Crystals of two elements and their band gap and density

Listed here are 10 crystals of two elements with their band gap and density. The values come from calculations with rev-vdW-DF2, run in Quantum ESPRESSO.

| crystal | structure | band gap (eV) | density (g/cm³) |
|---|---|---|---|
| BSb | P-6m2 | 0.15 | 4.776 |
| BeBr2 | Ibam | 5.14 | 3.536 |
| HS | P4_12_12 | 3.20 | 1.777 |
| ZrTe2 | CdI2 type | 0.00 | 6.413 |
| CdTe | rock salt | 0.00 | 7.107 |
| SiBr4 | P-43m | 3.14 | 3.272 |
| B2O3 | R-3c | 4.64 | 2.298 |
| Sb2S3 | P-3m1 | 0.40 | 4.528 |
| GeSe | P6_3mc | 0.00 | 5.221 |
| AlPd | CsCl type | 0.00 | 7.717 |

Crystals with a higher density tend to have a smaller band gap. BeBr2 runs against this tendency: its density of 3.536 g/cm³ is higher than that of HS (1.777 g/cm³), yet its band gap, 5.14 eV, is larger than the 3.20 eV of HS.